Table of maximum shift of a host atom, outward shift of the neighbours and defect formation energy for point defects in crystals that contain sulfur

The table lists the maximum shift of a host atom, outward shift of the neighbours and defect formation energy of 15 point defects in crystals that contain sulfur, all calculated with PBEsol in GPAW.

| crystal | crystal structure | defect | max. shift of a host atom (Å) | mean outward shift of neighbours (Å) | defect formation energy (eV) |
|---|---|---|---|---|---|
| Nb2PdS6 | – | S vacancy (site 2 of 3), sheet, cell of 26 atoms | 0.2 | 0.03 | 2.0 |
| Ge2Se3S | – | Se vacancy (site 3 of 3), sheet, cell of 35 atoms | 0.3 | 0.27 | 0.0 |
| S | P3_121 | S vacancy, cell of 23 atoms | 0.3 | -0.13 | 1.2 |
| SeS | C2 | S-on-Se antisite (site 1 of 2), cell of 24 atoms | 0.1 | -0.06 | 0.1 |
| In2CS | R3m | S vacancy, cell of 27 atoms | 0.3 | -0.16 | 2.4 |
| GeS2 | I-42d | S vacancy, cell of 29 atoms | 0.5 | -0.33 | 0.8 |
| LiCrS2 | C2/m | Cr vacancy, cell of 31 atoms | 0.2 | 0.03 | 3.7 |
| NaBS2 | P2_1/c | Na vacancy, cell of 31 atoms | 0.6 | 0.06 | 3.2 |
| MgZn2BeS4 | R3m | Mg vacancy, cell of 31 atoms | 0.2 | -0.12 | 5.2 |
| TiS2 | Fd-3m | Ti vacancy, cell of 23 atoms | 0.4 | 0.04 | 3.3 |
| Zn5CdS6 | P3m1 | Zn vacancy (site 1 of 5), cell of 35 atoms | 0.1 | -0.06 | 4.1 |
| Ge4TeSeS2 | – | Ge-on-Se antisite, sheet, cell of 32 atoms | 0.2 | -0.12 | 1.9 |
| LiGa2CuS4 | I-42m | Ga vacancy, cell of 31 atoms | 0.2 | -0.18 | 4.3 |
| Cu2ZnSnS4 | I-4 | Sn-on-Zn antisite, cell of 32 atoms | 0.8 | 0.28 | 2.0 |
| ZnS | wurtzite | S vacancy, cell of 35 atoms | 0.5 | -0.32 | 2.1 |

Of all entries, the Sn-on-Zn antisite in Cu2ZnSnS4 shows the largest outward shift of the neighbours and the S vacancy in GeS2 the smallest outward shift of the neighbours. Knowing the maximum shift of a host atom of a crystal here says little about its outward shift of the neighbours.